### Calculated density of states near the Fermi level, distance to the site's neighbours and change in volume per atom of point defects in crystals that contain silicon

For 11 point defects in crystals that contain silicon, the density of states near the Fermi level, distance to the site's neighbours and change in volume per atom were calculated with LDA in CP2K 2026.2. The results follow.

| crystal | crystal structure | defect | DOS within 0.4 eV of the Fermi level (states/eV per atom) | mean distance to neighbours (Å) | change in volume (%) |
|---|---|---|---|---|---|
| Si3GeC2 | Imm2 | 25% B | 0.1 | 1.958 | 3.758 |
| Si2Ge3Sn | P3m1 | B-doped, cell of 24 atoms | 0.1 | 2.145 | -3.597 |
| Si3Ge2SnC2 | Pmm2 | P-doped, +3% biaxial strain in the (001) plane, cell of 32 atoms | 0.2 | 2.362 | -0.284 |
| Si7Sn3 | R3m | 14.3% As | 0.1 | 2.415 | 1.413 |
| SiSn | Cm | 12.5% Ga | 0.2 | 2.444 | -2.874 |
| CoNi3Si8 | Cmmm | As-doped, cell of 24 atoms | 0.2 | 2.557 | 1.925 |
| Si2GeSn | P3m1 | 12.5% In | 0.2 | 2.631 | 2.790 |
| Si3GeSnC3 | P3m1 | Sb-doped, cell of 32 atoms | 0.2 | 2.663 | 0.840 |
| Ti4Si7Ge | C2 | 4.76% Ga | 0.4 | 2.675 | 0.669 |
| TiVSiGe | Pmm2 | 25% In | 0.8 | 2.788 | 3.968 |
| NaAlSi | P4/nmm | 6.25% Mg | 0.2 | 3.244 | -0.797 |

Crystals with a larger distance to the site's neighbours tend to have a higher density of states near the Fermi level as well. An exception is NaAlSi with 6.25% Mg. With a larger distance to the site's neighbours than Ti4Si7Ge with 4.76% Ga (3.244 Å and 2.675 Å), it has the lower density of states near the Fermi level (0.2 states/eV per atom and 0.4 states/eV per atom).